We calculated the density and volume per atom of 10 crystals of space group Imm2 with SevenNet-l3i5, using SevenNet. The table collects the results. Mean atomic mass is given for reference. It is determined by the formula, not computed.

```
crystal    density (g/cm³)  volume per atom (Å³)  mean atomic mass (u)
Hf2GeSnO8              7.8                11.969                 56.36
Ti3MoN2                6.0                12.405                 44.59
NbVO4                  3.0                19.069                 34.64
In3AsN2                6.3                19.666                 74.57
AlGa2P3                3.4                20.806                 43.23
SrHg2Si2               7.8                23.340                108.99
Ag2GeTeS2              5.1                26.297                 80.02
CdHg4S5                6.6                26.956                107.51
AlIn2As3               4.8                27.565                 80.23
Cd4HgTe5               5.9                36.505                128.82
```

The volume per atom ranges from 11.969 Å³ for Hf2GeSnO8 up to 36.505 Å³ for Cd4HgTe5. Crystals with a higher mean atomic mass mostly have a larger volume per atom too.

Compare Hf2GeSnO8 and NbVO4. The mean atomic mass of Hf2GeSnO8 is higher, 56.36 u against 34.64 u, but its volume per atom is smaller: 11.969 Å³ against 19.069 Å³. Mean volume per atom: 28.934 Å³ for the 3 crystals that contain mercury, 19.682 Å³ for all others.